### Crystals of space group Imm2 that contain sulfur: lattice parameter b, transverse speed of sound and lattice parameter c

Each row of the table is one of 6 crystals of space group Imm2 that contain sulfur. The columns give the lattice parameter b, transverse speed of sound and lattice parameter c. All entries were obtained with r2SCAN in the unnamed code.

| crystal | b (Å) | transverse speed of sound (km/s) | c (Å) |
|---|---|---|---|
| Hg3SeS2 | 12.7637 | 1.361 | 6.010 |
| Cd3SeS2 | 12.6533 | 1.810 | 5.958 |
| ZnHg2TeS2 | 12.5001 | 1.647 | 6.009 |
| Mg3SeS2 | 12.2169 | 2.824 | 5.750 |
| ZnHg2S3 | 12.1682 | 1.735 | 5.785 |
| Zn3SeS2 | 11.6291 | 2.721 | 5.477 |

In most pairs of crystals, the one with the larger lattice parameter c has the lower transverse speed of sound. Compare Cd3SeS2 with ZnHg2S3. Cd3SeS2 has the larger lattice parameter c of the two, 5.958 Å against 5.785 Å. Its transverse speed of sound is still higher, 1.810 km/s against 1.735 km/s. This pair is an exception.